Below are 15 films that contain selenium with their electron affinity, band gap and ionisation energy. All values are calculated, with HSE06@PBE in GPAW. For the structures I relied on a prior relaxation with r2SCAN.

```
crystal           crystal structure    film  electron affinity (eV)  band gap (eV)  ionisation energy (eV)
Zn2CdSeS2(11-20)               P3m1   3.9 Å                   3.303          3.452                    6.75
MgZn2Se3(010)                  Imm2  18.3 Å                   3.825          2.860                    6.68
Cd2SeS(100)                  Pmn2_1   4.3 Å                   3.629          2.842                    6.47
Cd4TeSeS2(010)                   Cm   4.3 Å                   3.399          3.066                    6.46
MgHgSe2(11-20)                  R3m   4.3 Å                   3.665          2.788                    6.45
GaAgSe2(110)                  I-42d   8.4 Å                   4.029          2.368                    6.40
CdSe(11-20)                wurtzite   8.6 Å                   4.086          2.305                    6.39
ZnCd2Se2S(100)                I-4m2  10.5 Å                   4.044          2.246                    6.29
ZnSe(10-10)                  P6_3mc  10.3 Å                   3.825          2.414                    6.24
ZrSeS(110)                     Imma   8.0 Å                   4.625          1.500                    6.12
Mg2SeS(100)                    Pmmn   3.8 Å                   3.155          2.897                    6.05
MgHgTeSe(11-20)                 R3m   8.9 Å                   3.770          2.152                    5.92
CaSe(001)                 rock salt  11.8 Å                   2.008          3.366                    5.37
Pb6Te5Se(10-10)               P-3m1   3.9 Å                   3.884          0.908                    4.79
MgPb2Te2Se(110)                I4mm   9.4 Å                   3.575          1.181                    4.76
```

The band gap of Zn2CdSeS2(11-20), 3.452 eV, is the largest in the table, and that of Pb6Te5Se(10-10), 0.908 eV, is the smallest. Crystals with a larger electron affinity mostly have a smaller band gap. One deviation concerns GaAgSe2(110) and MgPb2Te2Se(110): with 4.029 eV against 3.575 eV, GaAgSe2(110) has the larger electron affinity, yet its band gap, 2.368 eV, is larger than the 1.181 eV of MgPb2Te2Se(110). The tendency likewise fails for CdSe(11-20) and Pb6Te5Se(10-10). With 4.086 eV, CdSe(11-20) has the larger electron affinity of the two (Pb6Te5Se(10-10): 3.884 eV), and still its band gap of 2.305 eV is larger than the 0.908 eV of Pb6Te5Se(10-10). For the crystals that contain tellurium, 4 in all, the band gap averages 1.827 eV, while the others average 2.640 eV.